For 7 crystals that contain tin, the table gives mean nearest-neighbour distance and band gap. The values come from HSE12 calculations that I run in VASP. The column with the mean atomic mass needs no calculation beyond the formula.

<table>
<tr><th>crystal</th><th>structure</th><th>mean atomic mass (u)</th><th>mean nearest-neighbour distance (Å)</th><th>band gap (eV)</th></tr>
<tr><td>BaSnO3</td><td>cubic perovskite</td><td>60.8</td><td>2.23</td><td>3.22</td></tr>
<tr><td>Ba2ZrSnO6</td><td>Fm-3m</td><td>58.1</td><td>2.24</td><td>6.57</td></tr>
<tr><td>Mg2SiSnAs4</td><td>I-4</td><td>61.9</td><td>2.45</td><td>2.18</td></tr>
<tr><td>MgSnAs2</td><td>I-42d</td><td>73.2</td><td>2.61</td><td>1.56</td></tr>
<tr><td>CdAg2SnTe4</td><td>I-42m</td><td>119.7</td><td>2.79</td><td>0.90</td></tr>
<tr><td>AuSn</td><td>NiAs type</td><td>157.8</td><td>2.83</td><td>0.00</td></tr>
<tr><td>AuSn</td><td>CsCl type</td><td>157.8</td><td>3.04</td><td>0.00</td></tr>
</table>

As a rule, though not a strict one, a crystal with a larger band gap has a smaller mean nearest-neighbour distance. Compare Ba2ZrSnO6 with BaSnO3. The band gap is 6.57 eV for Ba2ZrSnO6 and 3.22 eV for BaSnO3. The mean nearest-neighbour distance is 2.24 Å and 2.23 Å. So Ba2ZrSnO6 has the larger band gap and yet the larger mean nearest-neighbour distance. The mean nearest-neighbour distance ranges from 2.23 Å for BaSnO3 up to 3.04 Å for AuSn (CsCl type).

This kind of calculation leaves open whether each of these crystals can be made, and a few of them exist only on paper.